### Crystals that contain tungsten: formation energy, volume per atom and density

For 9 crystals that contain tungsten, I calculated the formation energy, volume per atom and density with LDA in GPAW 26.7.0. The results are in the table below.

```
crystal,structure,formation energy (eV/atom),volume per atom (Å³),density (g/cm³)
WTeS,P6_3mc,-0.53,20.02,9.5
W2TeSe2S,P3m1,-0.56,19.77,9.6
K2HfWF12,Cmmm,-3.27,15.69,4.4
HfTiW2Si4,Pmm2,-0.31,14.96,9.8
Al5W,P6_322,-0.17,14.83,5.9
RuWMo2,Heusler,0.20,14.71,13.5
TaWN2,P3m1,-0.72,11.93,13.7
RuWN,P4/nmm,-0.29,11.10,14.9
VW2N3,R32,-0.96,9.30,13.7
```

I see no clear relation between the formation energy and the density in this table. The formation energy is highest for RuWMo2 and lowest for K2HfWF12, at 0.20 eV/atom and -3.27 eV/atom.